## The maximum atomic spin moment, mean nearest-neighbour distance and energy above the bulk of sheets that contain tellurium

In this section we turn to 8 sheets that contain tellurium, whose maximum atomic spin moment, mean nearest-neighbour distance and energy above the bulk were calculated with PBE+D3(BJ) using VASP 6.6.1 and are set out in the table below.

```
crystal            form  max. spin moment of an atom (μB)  mean nearest-neighbour distance (Å)  energy above the bulk (J/m²)
Fe4Te3Se   single layer                               1.9                                2.471                         0.570
Ce2TeI2        2 layers                               1.1                                3.146                         0.270
VFeTe2S2       2 layers                               1.9                                2.397                         0.713
ZrHfVTe6       2 layers                               1.5                                2.798                         0.574
HfVTe2Se2  single layer                               1.5                                2.622                         0.531
HfVTe4         2 layers                               1.5                                2.759                         0.615
VMn2SbTe5      2 layers                               4.1                                2.819                         0.662
MnFeTeSe       3 layers                               2.2                                2.433                         0.640
```

The energy above the bulk and the maximum atomic spin moment tend to go together: where the energy above the bulk is higher, the maximum atomic spin moment is mostly larger as well. The tendency does not hold everywhere. Compared with Fe4Te3Se, HfVTe4 has the higher energy above the bulk (0.615 J/m² against 0.570 J/m²) but a maximum atomic spin moment that is smaller, 1.5 μB against 1.9 μB.